## The mean nearest-neighbour distance and density of states near the Fermi level of single layers from calculation

The table lists the mean nearest-neighbour distance and density of states near the Fermi level of 15 single layers. All values were calculated with r2SCAN in GPAW.

| crystal | mean nearest-neighbour distance (Å) | DOS within 0.2 eV of the Fermi level (states/eV per atom) |
|---|---|---|
| NbSeO | 2.262 | 1.176 |
| Re2SeS3 | 2.401 | 0.282 |
| Nb2PdS6 | 2.405 | 0.133 |
| NbW3SeS7 | 2.420 | 0.294 |
| TiWSeS3 | 2.427 | 0.478 |
| ZrW3SeS7 | 2.432 | 0.432 |
| TaWTeS3 | 2.473 | 0.355 |
| NbSn3S8 | 2.528 | 0.351 |
| PtMoSe4 | 2.533 | 0.768 |
| CoTe2 | 2.541 | 0.509 |
| TaWSe4 | 2.551 | 0.439 |
| NbMoSe4 | 2.552 | 0.536 |
| CuI2 | 2.560 | 0.840 |
| ZnSiTe3 | 2.694 | 0.315 |
| Nb2PdTe6 | 2.718 | 0.248 |

The density of states near the Fermi level ranges from 0.133 states/eV per atom for Nb2PdS6 to 1.176 states/eV per atom for NbSeO. No clear tendency links the density of states near the Fermi level to the mean nearest-neighbour distance here.